### Computed change in volume per atom and distance to the site's neighbours for point defects in crystals that contain indium

Calculated values of change in volume per atom and distance to the site's neighbours for 13 point defects in crystals that contain indium are collected in the table. The calculations used PET-MAD-S 1.6 in UPET 0.3.1.

| crystal | crystal structure | defect | change in volume (%) | mean distance to neighbours (Å) |
|---|---|---|---|---|
| InAg6Sn | P4/mmm | Al-doped, cell of 32 atoms | -1.38 | 2.91 |
| InHg | R-3m | 12.5% Si, +2.4% biaxial strain in the (0001) plane | -2.50 | 2.88 |
| Lu2InPd2 | P4/mbm | 12.5% Cu | -0.55 | 2.87 |
| InSb | zinc blende | Sn-doped, cell of 32 atoms | 0.37 | 2.85 |
| In3Au4Sn3 | P3m1 | Cu-doped, cell of 30 atoms | -1.16 | 2.77 |
| In5Sb3As2 | R3m | 6.67% Mg | -0.54 | 2.71 |
| InAs | I-4m2 | 12.5% S, −1% biaxial strain in the (001) plane | 0.06 | 2.71 |
| Al3In3Sb5As | Pmm2 | Ge-doped, cell of 24 atoms | -1.30 | 2.61 |
| AlGa2InAs4 | Pm | Ge-doped, cell of 32 atoms | 0.41 | 2.48 |
| InN | zinc blende | 12.5% S | 6.40 | 2.45 |
| InP | zinc blende | Li-doped, cell of 32 atoms | -1.07 | 2.45 |
| YSc2InN4 | I-4m2 | Si-doped, cell of 32 atoms | -0.84 | 2.21 |
| Ga4InAs5 | R3m | C-doped, cell of 30 atoms | -3.87 | 2.13 |

Of the crystals in the table, Al-doped InAg6Sn has the largest distance to the site's neighbours, 2.91 Å, and C-doped Ga4InAs5 the smallest distance to the site's neighbours, 2.13 Å. Here, knowing the distance to the site's neighbours of a crystal says little about its change in volume per atom. For Ge-doped AlGa2InAs4 and InN with 12.5% S, similar values of distance to the site's neighbours, 2.48 Å and 2.45 Å, come with distinct values of change in volume per atom, 0.41 % and 6.40 %.